## Computed densities of states near the Fermi level of crystals that contain tungsten

The table lists the densities of states near the Fermi level of 17 crystals that contain tungsten, which we calculate with SCAN in VASP. The crystal structures stem from an earlier PBE relaxation. The mean atomic mass does not come from the calculations but follows from the formula.

<table>
<tr><th>crystal</th><th>structure</th><th>DOS within 0.2 eV of the Fermi level (states/eV per atom)</th><th>mean atomic mass (u)</th></tr>
<tr><td>Al4W</td><td>I4/m</td><td>0.50</td><td>58.4</td></tr>
<tr><td>TiWN2</td><td>R-3m</td><td>0.52</td><td>64.9</td></tr>
<tr><td>TaAl6W</td><td>C2/m</td><td>0.38</td><td>65.8</td></tr>
<tr><td>CrWN2</td><td>P-6m2</td><td>0.62</td><td>66.0</td></tr>
<tr><td>Nb2WCN2</td><td>Immm</td><td>0.48</td><td>68.3</td></tr>
<tr><td>W2MoSi6</td><td>C2/m</td><td>0.07</td><td>70.2</td></tr>
<tr><td>ZrWC2</td><td>R-3m</td><td>0.26</td><td>74.8</td></tr>
<tr><td>HfWMo2N4</td><td>P2/m</td><td>0.43</td><td>76.3</td></tr>
<tr><td>TiNi4W</td><td>F-43m</td><td>0.78</td><td>77.7</td></tr>
<tr><td>Hf2TiWN4</td><td>P2/m</td><td>0.32</td><td>80.6</td></tr>
<tr><td>Al3W2</td><td>Fmmm</td><td>0.46</td><td>89.7</td></tr>
<tr><td>WSiGe</td><td>I4mm</td><td>0.12</td><td>94.9</td></tr>
<tr><td>TaWCN</td><td>Cm</td><td>0.09</td><td>97.7</td></tr>
<tr><td>W2B</td><td>I4/mcm</td><td>0.53</td><td>126.2</td></tr>
<tr><td>ZrW2Mo</td><td>P2/m</td><td>0.77</td><td>138.7</td></tr>
<tr><td>NbW4</td><td>R-3m</td><td>0.38</td><td>165.7</td></tr>
<tr><td>HfW2</td><td>cubic Laves</td><td>0.43</td><td>182.1</td></tr>
</table>

The density of states near the Fermi level reaches its maximum for TiNi4W (0.78 states/eV per atom) and its minimum for W2MoSi6 (0.07 states/eV per atom). The mean atomic mass does not follow the density of states near the Fermi level in any clear way here.